# Point defects in crystals that contain calcium: change in volume per atom and distance to the site's neighbours

Let's start with the table. It has 15 point defects in crystals that contain calcium, and the change in volume per atom and distance to the site's neighbours for each come from calculations with PBEsol in VASP 6.6.1.

| crystal | crystal structure | defect | change in volume (%) | mean distance to neighbours (Å) |
|---|---|---|---|---|
| CaN2 | I4/mmm | O-doped, cell of 24 atoms | 1.9 | 1.4797 |
| CaB6 | Pm-3m | 4.17% C | -1.7 | 1.6591 |
| CaPbF4 | R-3m | Al-doped, −1% biaxial strain in the (0001) plane, cell of 24 atoms | -0.1 | 2.1981 |
| CaMgF4 | P4/mmm | Sc-doped, cell of 24 atoms | -1.4 | 2.2189 |
| CaWO4 | I4_1/a | 25% Bi | 1.1 | 2.4408 |
| CaSO4 | Cmcm | 16.7% Y | 0.6 | 2.4470 |
| Ca3WO6 | P2_1/c | 4.17% Cl | 2.9 | 2.4933 |
| CaZn5 | P6/mmm | 10% Al | 1.1 | 2.5997 |
| CaMg5Te6 | Cm | 20% Ga | -3.7 | 2.7360 |
| CaMg2As2 | P-3m1 | Si-doped, cell of 30 atoms | 0.1 | 2.8084 |
| CaCd2P2 | P-3m1 | 25% S | 1.6 | 2.8318 |
| CaMg2Sb2 | P-3m1 | 16.7% Ge | -2.8 | 2.8693 |
| CaMg2Bi2 | P-3m1 | In-doped, cell of 30 atoms | 1.1 | 3.0219 |
| Sr3Ca3Hg4 | Amm2 | 25% Al | -0.2 | 3.3144 |
| CaMg2 | P6_3/mmc | Zr-doped, cell of 36 atoms | -2.3 | 3.5357 |

If you try to match distance to the site's neighbours against change in volume per atom, nothing systematic comes out here. For the distance to the site's neighbours, the 6 crystals that contain magnesium give a mean of 2.8650 Å, and all the others a mean of 2.3849 Å. The distance to the site's neighbours spans from 1.4797 Å for O-doped CaN2 up to 3.5357 Å for Zr-doped CaMg2.